Collected here are the density of states near the Fermi level, surface energy and work function of 11 films with (111) faces that contain palladium, as obtained from PBEsol calculations in VASP.

```
crystal     crystal structure   film  DOS within 0.2 eV of the Fermi level (states/eV per atom)  surface energy (J/m²)  work function (eV)
LaPd3(111)         Cu3Au type  7.2 Å                                                       0.46                   1.33                3.71
GdPd3(111)         Cu3Au type  4.7 Å                                                       0.49                   1.46                3.93
MgPd3(111)         Cu3Au type  4.5 Å                                                       0.97                   1.52                4.76
AuPd3(111)         Cu3Au type  9.1 Å                                                       1.52                   1.54                5.44
Pd(111)                   fcc  4.5 Å                                                       2.38                   1.70                5.36
LuPd3(111)         Cu3Au type  9.3 Å                                                       0.59                   1.71                4.34
ScPd3(111)         Cu3Au type  9.1 Å                                                       0.69                   1.77                4.55
FePd3(111)         Cu3Au type  6.6 Å                                                       0.94                   1.77                5.12
TiPd3(111)         Cu3Au type  8.9 Å                                                       0.46                   1.88                5.10
Fe3Pd(111)         Cu3Au type  8.5 Å                                                       1.16                   2.17                4.85
PdRu3(111)         Cu3Au type  8.7 Å                                                       1.53                   2.45                5.16
```

Where the density of states near the Fermi level is higher, the work function is mostly larger too. Against this trend, ScPd3(111) has a higher density of states near the Fermi level than TiPd3(111) (0.69 states/eV per atom and 0.46 states/eV per atom), but a work function that is smaller, 4.55 eV as opposed to 5.10 eV. Of all the entries, AuPd3(111) reaches the largest work function and LaPd3(111) the smallest work function, at 5.44 eV and 3.71 eV respectively.